**Lattice parameter a, longitudinal speed of sound and Young's modulus of crystals of space group F-43m that contain oxygen, calculated values**

The following table holds 8 crystals of space group F-43m that contain oxygen together with their lattice parameter a, longitudinal speed of sound and Young's modulus, all calculated by me with PBEsol in VASP.

| crystal | a (Å) | longitudinal speed of sound (km/s) | Young's modulus (GPa) |
|---|---|---|---|
| ZnSO4 | 7.79 | 6.277 | 26 |
| SiPb6O8 | 10.57 | 2.875 | 54 |
| Cd4SiSnO8 | 8.96 | 5.488 | 108 |
| ZnCdRh4O8 | 8.64 | 5.847 | 131 |
| BaSrZnTeO6 | 8.05 | 5.853 | 172 |
| Mg4TiSiO8 | 8.24 | 9.101 | 239 |
| BaTaAlPbO6 | 7.90 | 6.024 | 257 |
| BaSrHfGeO6 | 7.95 | 6.546 | 270 |

The lattice parameter a and the longitudinal speed of sound tend to move in opposite directions: where the lattice parameter a is larger, the longitudinal speed of sound is mostly lower. The tendency does not hold for Mg4TiSiO8 and BaTaAlPbO6: although the lattice parameter a of Mg4TiSiO8 (8.24 Å) is larger than that of BaTaAlPbO6 (7.90 Å), the longitudinal speed of sound of Mg4TiSiO8 (9.101 km/s) is higher than that of BaTaAlPbO6 (6.024 km/s). Split into two groups, the table gives a mean lattice parameter a of 9.26 Å for the 3 crystals that contain silicon and 8.07 Å for all others.